For 14 films with (110) faces, the work function and surface energy have been calculated with PBE, using Quantum ESPRESSO 7.5. The results are collected in the table below.

```
crystal,crystal structure,film,work function (eV),surface energy (J/m²)
Ta2W2Mo(110),I4mm,9.1 Å,4.7,2.907
VCoSi(110),half-Heusler,3.8 Å,4.4,2.531
FeNi(110),P4/nmm,3.5 Å,4.5,2.270
Fe3Si(110),Fm-3m,5.9 Å,4.8,2.200
Pt4Ru(110),I4/mmm,7.8 Å,5.5,2.082
Hf2NiRu(110),Heusler,9.1 Å,4.0,1.701
RuGe(110),CsCl type,4.3 Å,4.6,1.399
HfTi3N4(110),P4/mmm,8.7 Å,2.6,1.287
TiNbGe4(110),F222,6.6 Å,4.3,1.282
LiCuPd2(110),Heusler,8.5 Å,4.5,1.200
BaHfZn2(110),P4/mmm,9.9 Å,2.5,0.634
Li3In(110),Fm-3m,7.0 Å,3.4,0.633
LaC2(110),I4/mmm,16.8 Å,2.4,0.551
SrHg(110),CsCl type,14.2 Å,2.9,0.491
```

The table shows a tendency for work function and surface energy to increase together, though not without exceptions. This does not hold for LiCuPd2(110) and Hf2NiRu(110). The work function is 4.5 eV for LiCuPd2(110) and 4.0 eV for Hf2NiRu(110), while the surface energy is 1.200 J/m² and 1.701 J/m², so the surface energy of LiCuPd2(110) is lower. A further exception is found for Pt4Ru(110) and VCoSi(110). The work function of Pt4Ru(110) is larger (5.5 eV against 4.4 eV), yet its surface energy is lower than that of VCoSi(110) (2.082 J/m² against 2.531 J/m²).